This table contains maximum atomic spin moments of 8 crystals of three elements. The values come from PBE calculations run in VASP. The column for mean atomic mass is computed from the formula alone.

\begin{tabular}{lrrr}
\hline
crystal & structure & mean atomic mass (u) & max. spin moment of an atom (μB) \\
\hline
Ti4CoNi & F-43m & 51.52 & 0.00 \\
KNiF3 & P4/mmm & 30.96 & 1.68 \\
YNiSi & Pnma & 58.56 & 0.00 \\
MnMo4As & P4/mcc & 85.61 & 0.00 \\
CaMnF4 & I4/mcm & 28.50 & 4.57 \\
TiV2Ni9 & R-3m & 56.50 & 0.27 \\
TiCoGe2 & P4/mmm & 63.02 & 0.10 \\
Na2V3Cl8 & R-3m & 37.11 & 2.63 \\
\hline
\end{tabular}

Mean maximum atomic spin moment: 0.12 μB for the 3 crystals that contain titanium, 1.78 μB for the remaining ones. A larger maximum atomic spin moment mostly goes with a lower mean atomic mass in this table. Compared with Ti4CoNi, TiCoGe2 has a larger maximum atomic spin moment (0.10 μB against 0.00 μB) but a higher mean atomic mass (63.02 u against 51.52 u), contrary to the tendency.